Gold-doped crystals: calculated change in volume per atom and distance to the site's neighbours

We have now completed r2SCAN+rVV10 calculations in the unnamed plane-wave code for 20 gold-doped crystals, and the table below gives the resulting change in volume per atom and distance to the site's neighbours for each of them.

```
crystal,crystal structure,defect,change in volume (%),mean distance to neighbours (Å)
GeO2,P4_2/mnm,"Au-doped, cell of 24 atoms",4.69,2.0181
CoSi2,fluorite,"Au-doped, cell of 24 atoms",3.80,2.4989
Ga5Ni,I4/mcm,"Au-doped, cell of 24 atoms",3.80,2.6957
CoSi,P2_13,"Au-doped, cell of 32 atoms",3.07,2.6139
GaN,zinc blende,"Au-doped, cell of 32 atoms",2.03,2.1723
Si3N4,P6_3/m,"Au-doped, cell of 42 atoms",1.85,2.0435
Zr3Ni3Sb4,I-43d,"Au-doped, cell of 40 atoms",1.57,2.7906
Co5NiS8,F-43m,"Au-doped, cell of 56 atoms",1.54,2.3397
Ga3Pt2,P-3m1,"Au-doped, cell of 30 atoms",0.92,2.7820
Cs2YAgF6,Fm-3m,"Au-doped, cell of 40 atoms",0.71,2.4407
AlPd,CsCl type,"Au-doped, cell of 32 atoms",0.70,2.6800
Ru,hcp,"Au-doped, cell of 36 atoms",0.69,2.7209
AlAgO2,P6_3/mmc,"Au-doped, cell of 32 atoms",0.15,2.0643
ZnCu2GeTe4,I-4,"Au-doped, cell of 40 atoms",0.12,2.6760
Ti,hcp,"Au-doped, cell of 36 atoms",-0.32,2.8927
InSe,R3m,"Au-doped, cell of 28 atoms",-0.67,2.5760
Nb2O5,C2/c,"Au-doped, cell of 42 atoms",-0.74,1.9876
InCuSe2,I-42d,"Au-doped, cell of 32 atoms",-1.10,2.5650
HgSe,zinc blende,"Au-doped, cell of 32 atoms",-1.11,2.5536
Sb2Te3,R-3m,"Au-doped, cell of 35 atoms",-2.41,2.9512
```

The largest distance to the site's neighbours in the table belongs to Au-doped Sb2Te3 (2.9512 Å), and the smallest to Au-doped Nb2O5 (1.9876 Å). Knowing the change in volume per atom of a crystal in this table tells us little about its distance to the site's neighbours. The 3 crystals that contain oxygen have a mean distance to the site's neighbours of 2.0233 Å, against 2.5878 Å for the remaining ones.